Point defects in crystals that contain nitrogen compared by outward shift of the neighbours, maximum shift of a host atom and defect formation energy

Using MACE-MPA-0 in MACE 0.3.16, outward shift of the neighbours, maximum shift of a host atom and defect formation energy were calculated for 20 point defects in crystals that contain nitrogen, and the table gives the results.

```
crystal	crystal structure	defect	mean outward shift of neighbours (Å)	max. shift of a host atom (Å)	defect formation energy (eV)
Ta2NbN3	P-6	Nb-on-Ta antisite (6-fold site), cell of 36 atoms	0.02	0.024	0.137
Si9Ge3N16	P1	Si vacancy (site 8 of 9), cell of 27 atoms	0.40	1.092	9.275
HfNb3N4	P-6m2	N vacancy (next to 6 Nb), cell of 31 atoms	-0.02	0.069	1.918
Al3GaAs2N2	R3m	As-on-Al antisite (site 3 of 3), cell of 32 atoms	0.28	0.284	3.582
Ti2CN	P4/mmm	Ti vacancy (next to 4 C and 2 N), +1% biaxial strain in the (001) plane, cell of 31 atoms	0.05	0.055	6.430
ScAl2InN4	P3m1	Al vacancy (site 2 of 2), cell of 31 atoms	0.34	0.434	7.839
Sc2GaIn2N5	Cm	N vacancy (site 2 of 5), cell of 29 atoms	0.00	0.128	1.750
ScInN2	Pmm2	Sc vacancy (site 1 of 3), cell of 23 atoms	0.17	0.193	6.818
Al2PN	R3m	P-on-Al antisite (3-fold site), cell of 28 atoms	0.48	0.617	3.040
ZrTiVN3	P3m1	N vacancy (next to 3 V and 3 Zr), cell of 23 atoms	0.05	0.121	2.225
SiGe3Sn2N8	R3m	Sn-on-Ge antisite, cell of 28 atoms	0.09	0.099	0.587
Nb4CN2	I-4m2	N vacancy (site 1 of 2), cell of 34 atoms	0.02	0.038	1.961
Al3Ga2InN6	Cm	Al vacancy (site 1 of 3), cell of 35 atoms	0.22	0.339	8.521
HfSi2Ge2SnN8	P1	Si vacancy (site 2 of 2), cell of 27 atoms	0.37	0.600	7.889
Ga3InN4	Amm2	In vacancy, −0.5% biaxial strain in the (010) plane, cell of 31 atoms	-0.03	0.145	5.030
Hf4TiN5	R-3m	N vacancy (site 2 of 3), cell of 29 atoms	0.03	0.046	3.215
TaNbN2	Imm2	Ta vacancy, cell of 35 atoms	0.07	0.103	1.858
FeNiN	P4/mmm	Fe-on-Ni antisite, cell of 24 atoms	0.02	0.036	0.135
Hf4C3N	Pm-3m	C-on-N antisite, cell of 32 atoms	-0.02	0.015	2.127
Si3Ge3N8	P-6	Si-on-N antisite (next to 3 Si), cell of 28 atoms	0.41	0.407	6.499
```

At the top of the range, the Si vacancy in Si9Ge3N16 reaches a maximum shift of a host atom of 1.092 Å. At the bottom stands the C-on-N antisite in Hf4C3N with 0.015 Å. A tendency is clear: where the outward shift of the neighbours is larger, the maximum shift of a host atom is mostly larger too. Against the trend, the maximum shift of a host atom of the N vacancy in Hf4TiN5 (0.046 Å) is smaller than that of the In vacancy in Ga3InN4 (0.145 Å), even though the outward shift of the neighbours of the N vacancy in Hf4TiN5 is larger, 0.03 Å against −0.03 Å. Likewise, the Ti vacancy in Ti2CN has a larger outward shift of the neighbours than the N vacancy in Sc2GaIn2N5 (0.05 Å vs. 0.00 Å), and still the maximum shift of a host atom of the Ti vacancy in Ti2CN, 0.055 Å, is smaller than that of the N vacancy in Sc2GaIn2N5, 0.128 Å. Taking the 4 crystals that contain germanium as one group, their mean maximum shift of a host atom is 0.549 Å, against 0.165 Å for the rest.